This table covers 14 crystals that contain selenium. Their mean nearest-neighbour distance and density were calculated in UPET at the PET-OMAD-S level. The mean atomic mass column is taken from the formulas rather than computed.

```json
[
  {"crystal": "Rb6TeSe2 (Immm)", "mean atomic mass (u)": 88.71, "mean nearest-neighbour distance (Å)": 3.4697, "density (g/cm³)": 3.313},
  {"crystal": "Zr3TeSe3S2 (R3)", "mean atomic mass (u)": 78.03, "mean nearest-neighbour distance (Å)": 2.6193, "density (g/cm³)": 5.177},
  {"crystal": "HgSnSe2 (P4/mmm)", "mean atomic mass (u)": 119.31, "mean nearest-neighbour distance (Å)": 2.8801, "density (g/cm³)": 8.195},
  {"crystal": "Cd2Pb6Se5S3 (Pm)", "mean atomic mass (u)": 122.44, "mean nearest-neighbour distance (Å)": 2.9099, "density (g/cm³)": 7.890},
  {"crystal": "Pb4Te3Se (R3m)", "mean atomic mass (u)": 161.32, "mean nearest-neighbour distance (Å)": 2.9746, "density (g/cm³)": 6.442},
  {"crystal": "LiCuAg2Se2 (P-6m2)", "mean atomic mass (u)": 74.03, "mean nearest-neighbour distance (Å)": 2.6629, "density (g/cm³)": 7.474},
  {"crystal": "Cd3Te2Se (C2)", "mean atomic mass (u)": 111.90, "mean nearest-neighbour distance (Å)": 2.7511, "density (g/cm³)": 6.517},
  {"crystal": "Zn2CdTeSe2 (P3m1)", "mean atomic mass (u)": 88.12, "mean nearest-neighbour distance (Å)": 2.4919, "density (g/cm³)": 5.606},
  {"crystal": "OsSe2 (Pa-3)", "mean atomic mass (u)": 116.06, "mean nearest-neighbour distance (Å)": 2.4646, "density (g/cm³)": 11.065},
  {"crystal": "Li2Bi2Se3S (Imm2)", "mean atomic mass (u)": 87.60, "mean nearest-neighbour distance (Å)": 2.7623, "density (g/cm³)": 6.330},
  {"crystal": "ZnAl2Se4 (Aem2)", "mean atomic mass (u)": 62.18, "mean nearest-neighbour distance (Å)": 2.3925, "density (g/cm³)": 4.384},
  {"crystal": "BaSeO3 (P2_1/m)", "mean atomic mass (u)": 52.86, "mean nearest-neighbour distance (Å)": 1.9205, "density (g/cm³)": 5.121},
  {"crystal": "NbAu3SeS3 (R3m)", "mean atomic mass (u)": 107.37, "mean nearest-neighbour distance (Å)": 2.4067, "density (g/cm³)": 6.903},
  {"crystal": "Zn5TeSeS3 (C222_1)", "mean atomic mass (u)": 62.97, "mean nearest-neighbour distance (Å)": 2.3810, "density (g/cm³)": 4.880}
]
```

On the whole, entries whose mean nearest-neighbour distance is larger also show a higher mean atomic mass. Compare Li2Bi2Se3S and OsSe2: Li2Bi2Se3S has the larger mean nearest-neighbour distance, 2.7623 Å against 2.4646 Å, yet its mean atomic mass of 87.60 u is lower than the 116.06 u found for OsSe2.

Another exception is LiCuAg2Se2. Compared with NbAu3SeS3, it has a larger mean nearest-neighbour distance, 2.6629 Å against 2.4067 Å, yet a mean atomic mass that is lower, 74.03 u against 107.37 u. With almost equal mean nearest-neighbour distances, 2.4067 Å for NbAu3SeS3 and 2.3810 Å for Zn5TeSeS3, the two still differ clearly in mean atomic mass: 107.37 u against 62.97 u.